# Table of maximum gap near the Fermi level and distance to the site's neighbours: indium-doped crystals that contain germanium

Calculated with r2SCAN in VASP 6.6.1, the maximum gap near the Fermi level and distance to the site's neighbours of 10 indium-doped crystals that contain germanium are listed here.

<table>
<tr><th>crystal</th><th>crystal structure</th><th>defect</th><th>max. gap near the Fermi level (eV)</th><th>mean distance to neighbours (Å)</th></tr>
<tr><td>Si7Ge4Sn</td><td>Cm</td><td>In-doped, cell of 36 atoms</td><td>0.22</td><td>2.5335</td></tr>
<tr><td>SiGe</td><td>I2_12_12_1</td><td>In-doped, cell of 32 atoms</td><td>0.22</td><td>2.5626</td></tr>
<tr><td>Si3Ge</td><td>Pmc2_1</td><td>In-doped, cell of 32 atoms</td><td>0.24</td><td>2.5424</td></tr>
<tr><td>Si7Ge</td><td>Amm2</td><td>In-doped, cell of 32 atoms</td><td>0.29</td><td>2.5431</td></tr>
<tr><td>Zn2GeSnO6</td><td>R3</td><td>In-doped, cell of 40 atoms</td><td>1.82</td><td>2.0808</td></tr>
<tr><td>SiGe3C4</td><td>P-43m</td><td>In-doped, cell of 32 atoms</td><td>1.85</td><td>2.1648</td></tr>
<tr><td>GeSnO4</td><td>P-42_1m</td><td>In-doped, cell of 24 atoms</td><td>1.90</td><td>2.1189</td></tr>
<tr><td>TiGeO4</td><td>Cmmm</td><td>In-doped, cell of 24 atoms</td><td>1.99</td><td>2.1138</td></tr>
<tr><td>Ge2SiN4</td><td>I-42d</td><td>In-doped, cell of 28 atoms</td><td>2.45</td><td>2.0743</td></tr>
<tr><td>Si5GeN8</td><td>Pm</td><td>In-doped, cell of 28 atoms</td><td>3.96</td><td>2.0223</td></tr>
</table>

Distance to the site's neighbours and maximum gap near the Fermi level tend to move in opposite directions in this table. In-doped Si7Ge and In-doped Si7Ge4Sn go against this tendency. The distance to the site's neighbours of In-doped Si7Ge is 2.5431 Å and that of In-doped Si7Ge4Sn is 2.5335 Å, but the maximum gap near the Fermi level of In-doped Si7Ge, 0.29 eV, is larger than that of In-doped Si7Ge4Sn, 0.22 eV. Mean distance to the site's neighbours: 2.1045 Å for the 3 crystals that contain oxygen, 2.3490 Å for the others. The largest distance to the site's neighbours is that of In-doped SiGe, at 2.5626 Å, and the smallest is that of In-doped Si5GeN8, at 2.0223 Å.